## Table of mean nearest-neighbour distance, net spin moment per atom and density of states near the Fermi level for sheets that contain sulfur

For 6 sheets that contain sulfur, the table gives the mean nearest-neighbour distance, net spin moment per atom and density of states near the Fermi level as calculated with rev-vdW-DF2 in VASP.

| crystal | form | mean nearest-neighbour distance (Å) | net moment per atom (μB) | DOS within 0.2 eV of the Fermi level (states/eV per atom) |
|---|---|---|---|---|
| HfVTe2S2 | 2 layers | 2.547 | 0.2 | 0.63 |
| NiSO | turned 180°, O over S | 1.891 | 0.3 | 0.91 |
| NbCrSe2S2 | 2 layers | 2.429 | 0.4 | 0.44 |
| MnSiS3 | single layer | 2.321 | 0.5 | 0.45 |
| CrSbS3 | single layer | 2.411 | 0.6 | 0.46 |
| Mn2P2Te3S3 | single layer | 2.316 | 0.9 | 0.35 |

As a tendency, a smaller net spin moment per atom is found together with a higher density of states near the Fermi level. CrSbS3 runs against this tendency: its density of states near the Fermi level is higher than that of NbCrSe2S2 (0.46 states/eV per atom vs. 0.44 states/eV per atom), but its net spin moment per atom is larger (0.6 μB vs. 0.4 μB). The net spin moment per atom is largest for Mn2P2Te3S3 (0.9 μB) and smallest for HfVTe2S2 (0.2 μB).